## Calculated Poisson's ratio, phonon-limited resistivity at 300 K and volume per atom of crystals of three elements

For 7 crystals of three elements, Poisson's ratio, phonon-limited resistivity at 300 K and volume per atom were computed. The method was PBEsol, and the program was the unnamed code. The table shows the results.

| crystal | Poisson's ratio | resistivity from phonons at 300 K (μΩ cm) | volume per atom (Å³) |
|---|---|---|---|
| CuAgPt (half-Heusler) | 0.409 | 14 | 16.19 |
| GaAg2Au (P-6m2) | 0.376 | 6 | 16.57 |
| SrGa3Pt (I4mm) | 0.318 | 19 | 20.11 |
| V2AlC (R-3m) | 0.313 | 32 | 11.92 |
| TiAgIr2 (P4/mmm) | 0.296 | 28 | 14.63 |
| PtRuW2 (Pmm2) | 0.282 | 21 | 14.77 |
| Ta3NbSi2 (Fmm2) | 0.280 | 39 | 15.86 |

- SrGa3Pt has the largest volume per atom in the table, 20.11 Å³. The smallest volume per atom belongs to V2AlC, with 11.92 Å³.
- Crystals with a larger volume per atom mostly have a lower phonon-limited resistivity at 300 K.
- Ta3NbSi2 and TiAgIr2 break the trend. The volume per atom is larger for Ta3NbSi2 (15.86 Å³) than for TiAgIr2 (14.63 Å³). The phonon-limited resistivity at 300 K is higher for Ta3NbSi2 (39 μΩ cm) than for TiAgIr2 (28 μΩ cm).
- For the 3 crystals that contain platinum, the volume per atom averages 17.02 Å³. For the remaining crystals it averages 14.75 Å³.